# Computed density of states near the Fermi level and work function for films with (110) faces that contain silver

I ran PBE calculations in SIESTA for 6 films with (110) faces that contain silver, and the table below gives the density of states near the Fermi level and work function that came out of them. For the structures, I took the ones previously relaxed with PBEsol.

| crystal | crystal structure | film | DOS within 0.2 eV of the Fermi level (states/eV per atom) | work function (eV) |
|---|---|---|---|---|
| SrAg2(110) | Imma | 8.0 Å | 0.47 | 2.63 |
| ScAlAg2(110) | Heusler | 9.2 Å | 0.55 | 3.63 |
| CoAg(110) | P4/nmm | 7.7 Å | 0.61 | 4.23 |
| TiAg2Au(110) | P4/mmm | 7.1 Å | 0.80 | 4.25 |
| AlCoAg(110) | I4mm | 8.2 Å | 0.84 | 4.43 |
| NiAg(110) | CsCl type | 17.0 Å | 1.35 | 4.53 |

No crystal in the table has a density of states near the Fermi level above that of NiAg(110), which is 1.35 states/eV per atom, or below that of SrAg2(110), which is 0.47 states/eV per atom. Sorted by work function, the crystals come out in exactly the same order as when sorted by density of states near the Fermi level, without a single exception.